On the minimum direct gaps of crystals of space group Pm

For 9 crystals of space group Pm, the minimum direct gaps were computed with SIESTA 5.4.2 using PBEsol. The values are collected in the table below. The crystal structures had been relaxed beforehand with r2SCAN. Only the mean atomic mass is independent of the calculations. It is obtained from the formula of each crystal.

```
crystal       mean atomic mass (u)  minimum direct gap (eV)
ZrHfSi2O8                     37.8                      4.2
TaNbV2O10                     38.3                      1.9
Y3AlN4                        43.7                      1.8
ZrHfGe2O8                     45.2                      3.9
Sc2AlIn3N6                    45.4                      1.7
ZnGa2In2CdO8                  48.2                      0.9
In3BN4                        51.4                      0.2
AlIn3N4                       53.4                      0.4
AlIn7AsP7                     70.2                      0.7
```

Within this set, ZrHfSi2O8 shows the largest minimum direct gap and In3BN4 the smallest. Where the minimum direct gap is larger, the mean atomic mass is usually lower. A comparison of AlIn7AsP7 with In3BN4 runs the other way. With 0.7 eV against 0.2 eV, the minimum direct gap of AlIn7AsP7 is larger, while its mean atomic mass, 70.2 u against 51.4 u, is higher. Averaged over the 5 crystals that contain indium, the minimum direct gap is 0.8 eV, whereas the others average 3.0 eV.